The following 9 crystals of space group R3c are listed with their lattice parameter c and elastic constant C33, as calculated in GPAW 26.7.0 with PBEsol.

```
crystal    c (Å)  C33 (GPa)
AlGaS3   16.4684        172
AlInO3   13.3740        257
ScAlO3   13.1996        258
AlInS3   16.8138        138
GaInS3   17.0295        127
AlGaSe3  17.4029        134
CdSnO3   14.0295        200
ZnSiO3   12.4295        382
AlInSe3  17.7600        111
```

In most cases, the higher the elastic constant C33, the smaller the lattice parameter c. The tendency does not hold for AlGaSe3 and GaInS3. Although the elastic constant C33 of AlGaSe3 (134 GPa) is higher than that of GaInS3 (127 GPa), its lattice parameter c (17.4029 Å) is larger than that of GaInS3 (17.0295 Å). With only one element changing down its group, the elastic constant C33 drops at each step (AlInO3 257 GPa, AlInS3 138 GPa, AlInSe3 111 GPa). The mean elastic constant C33 is 274 GPa among the 4 crystals that contain oxygen and 136 GPa among the others. Elastic constant C33 ranges from 111 GPa for AlInSe3 to 382 GPa for ZnSiO3.